### Memo on density of states near the Fermi level, volume per atom and density of crystals of space group P6_3/mmc

I ran HSE06 calculations in the unnamed plane-wave code for 14 crystals of space group P6_3/mmc and collected their density of states near the Fermi level, volume per atom and density in the table below.

```json
[
  {"crystal": "Rh", "DOS within 0.2 eV of the Fermi level (states/eV per atom)": 1.08, "volume per atom (Å³)": 13.50, "density (g/cm³)": 12.7},
  {"crystal": "IrRu3", "DOS within 0.2 eV of the Fermi level (states/eV per atom)": 0.68, "volume per atom (Å³)": 13.37, "density (g/cm³)": 15.4},
  {"crystal": "SrPtAs", "DOS within 0.2 eV of the Fermi level (states/eV per atom)": 0.54, "volume per atom (Å³)": 23.68, "density (g/cm³)": 8.4},
  {"crystal": "ZrAlNi2", "DOS within 0.2 eV of the Fermi level (states/eV per atom)": 0.54, "volume per atom (Å³)": 14.41, "density (g/cm³)": 6.8},
  {"crystal": "ZrInNi2", "DOS within 0.2 eV of the Fermi level (states/eV per atom)": 0.50, "volume per atom (Å³)": 15.86, "density (g/cm³)": 8.5},
  {"crystal": "V2AlN", "DOS within 0.2 eV of the Fermi level (states/eV per atom)": 0.43, "volume per atom (Å³)": 11.27, "density (g/cm³)": 5.3},
  {"crystal": "Ni3Sn", "DOS within 0.2 eV of the Fermi level (states/eV per atom)": 0.32, "volume per atom (Å³)": 12.47, "density (g/cm³)": 9.8},
  {"crystal": "Ni3Ge", "DOS within 0.2 eV of the Fermi level (states/eV per atom)": 0.31, "volume per atom (Å³)": 10.99, "density (g/cm³)": 9.4},
  {"crystal": "Ni3Si", "DOS within 0.2 eV of the Fermi level (states/eV per atom)": 0.29, "volume per atom (Å³)": 10.39, "density (g/cm³)": 8.2},
  {"crystal": "MoN", "DOS within 0.2 eV of the Fermi level (states/eV per atom)": 0.27, "volume per atom (Å³)": 9.77, "density (g/cm³)": 9.3},
  {"crystal": "MoC", "DOS within 0.2 eV of the Fermi level (states/eV per atom)": 0.27, "volume per atom (Å³)": 10.19, "density (g/cm³)": 8.8},
  {"crystal": "Cu3Au", "DOS within 0.2 eV of the Fermi level (states/eV per atom)": 0.25, "volume per atom (Å³)": 13.44, "density (g/cm³)": 12.0},
  {"crystal": "Ti2AlC", "DOS within 0.2 eV of the Fermi level (states/eV per atom)": 0.24, "volume per atom (Å³)": 13.69, "density (g/cm³)": 4.1},
  {"crystal": "Hf2InC", "DOS within 0.2 eV of the Fermi level (states/eV per atom)": 0.20, "volume per atom (Å³)": 17.64, "density (g/cm³)": 11.4}
]
```

Of all entries, SrPtAs shows the largest volume per atom (23.68 Å³), while MoN shows the smallest volume per atom (9.77 Å³). Density of states near the Fermi level and volume per atom do not appear to be related in any obvious way here. The volume per atom goes up step by step in Ni3Si 10.39 Å³, Ni3Ge 10.99 Å³, Ni3Sn 12.47 Å³, as one element is exchanged for the element below it in the same group.